The following table contains the calculated mean nearest-neighbour distance, density of states near the Fermi level and density for 15 crystals of space group R3m. All values were obtained with r2SCAN in VASP.

```
crystal     mean nearest-neighbour distance (Å)  DOS within 0.2 eV of the Fermi level (states/eV per atom)  density (g/cm³)
Zr2HfNbN4                                  2.25                                                        0.3             9.08
B5As4N                                     1.92                                                        0.0             4.99
Al4PN3                                     1.94                                                        0.1             3.03
AlBiAsP                                    2.54                                                        0.3             5.20
TiWC                                       2.11                                                        0.7            10.65
Nb3WMo3                                    2.71                                                        0.8            10.40
TiVWC2                                     2.09                                                        0.4             9.15
Ti4MoC2N3                                  2.12                                                        0.4             5.95
In4SbP2N                                   2.44                                                        0.1             5.43
CuSbSe2                                    2.49                                                        0.5             5.53
AlBSbAs                                    2.33                                                        0.1             4.58
InCuAg2Au                                  2.77                                                        0.3            11.23
In2Au2PdSb                                 2.73                                                        0.4            10.40
SnGeSiC                                    2.10                                                        0.0             5.17
InAuTe2                                    2.75                                                        0.2             6.92
```

Crystals with a higher density generally had a higher density of states near the Fermi level, although the trend was not strict. The trend was broken by InCuAg2Au and CuSbSe2: although the density was higher for InCuAg2Au (11.23 g/cm³) than for CuSbSe2 (5.53 g/cm³), the density of states near the Fermi level of InCuAg2Au was lower, at 0.3 states/eV per atom against 0.5 states/eV per atom. The 3 crystals that contain aluminium had a mean density of 4.27 g/cm³, compared with 7.91 g/cm³ for the remainder.